Crystals of two elements compared by Young's modulus, volume per atom and elastic constant C12

The table lists the Young's modulus, volume per atom and elastic constant C12 of 8 crystals of two elements, calculated with PET-MAD-S 1.6+D3(BJ) in UPET 0.3.1.

| crystal | structure | Young's modulus (GPa) | volume per atom (Å³) | C12 (GPa) |
|---|---|---|---|---|
| HfO2 | P4_2/nmc | 188.57 | 11.0 | 238 |
| Ge3N4 | Fd-3m | 419.56 | 9.8 | 167 |
| SnO2 | Pa-3 | 303.94 | 11.0 | 158 |
| AlP | zinc blende | 120.93 | 20.2 | 61 |
| ZnTe | wurtzite | 62.48 | 28.0 | 36 |
| InTe | P-6m2 | 35.75 | 35.2 | 19 |
| AuCl | P4_2/ncm | 11.44 | 24.7 | 17 |
| MgBr2 | R-3m | 31.40 | 26.5 | 15 |

The volume per atom ranges from 9.8 Å³ for Ge3N4 to 35.2 Å³ for InTe. A higher Young's modulus usually goes together with a smaller volume per atom in this table. The trend is broken by ZnTe and AuCl. With 62.48 GPa, ZnTe has a higher Young's modulus than AuCl with 11.44 GPa, but the volume per atom of ZnTe (28.0 Å³) is larger than that of AuCl (24.7 Å³).